Results for gallium-doped crystals: substitution energy, distance to the site's neighbours and change in volume per atom

The table lists 15 gallium-doped crystals with their substitution energy, distance to the site's neighbours and change in volume per atom. We calculated these values with PET-OMAD-S, using UPET.

```
crystal     crystal structure                      defect  substitution energy (eV)  mean distance to neighbours (Å)  change in volume (%)
Al2O3                    C2/m  Ga-doped, cell of 30 atoms                       3.0                           1.9914                   1.1
Al3S4                   Fd-3m  Ga-doped, cell of 28 atoms                       0.6                           2.5770                   1.1
Si5Sn3                   P3m1  Ga-doped, cell of 32 atoms                       0.1                           2.5022                   0.2
Mg2Si            antifluorite  Ga-doped, cell of 24 atoms                       0.7                           2.6619                  -1.0
Si3Ge4Sn           I2_12_12_1  Ga-doped, cell of 32 atoms                      -0.1                           2.4195                   0.4
InP               zinc blende  Ga-doped, cell of 32 atoms                      -0.3                           2.3894                  -1.5
SnSiO4                   Cmmm  Ga-doped, cell of 24 atoms                       0.6                           1.9807                  -1.9
NbAl2Ni                 I-4m2  Ga-doped, cell of 36 atoms                       0.1                           2.7438                  -0.1
SiC                    P6_3mc  Ga-doped, cell of 32 atoms                       2.3                           1.9872                   1.2
Cd8Au5                  I-43m  Ga-doped, cell of 26 atoms                       0.5                           3.0518                   0.5
CoGe                    P2_13  Ga-doped, cell of 32 atoms                      -0.1                           2.6299                   0.0
TaPt4MoSi6                 Pm  Ga-doped, cell of 24 atoms                       0.3                           2.6372                   0.5
TaGe2B                   P3m1  Ga-doped, cell of 36 atoms                       0.0                           2.1954                  -0.1
Co4SiGe3                   R3  Ga-doped, cell of 32 atoms                       0.5                           2.6271                   0.7
MgAlAu2              P6_3/mmc  Ga-doped, cell of 32 atoms                       0.3                           2.6511                   0.2
```

We find no clear trend between the distance to the site's neighbours and the substitution energy. Consider Ga-doped SnSiO4 and Ga-doped SiC. Their distances to the site's neighbours are close (1.9807 Å and 1.9872 Å). Their substitution energies are clearly different (0.6 eV and 2.3 eV).

The defects are neutral. Their energies refer to atoms exchanged with the pure elements.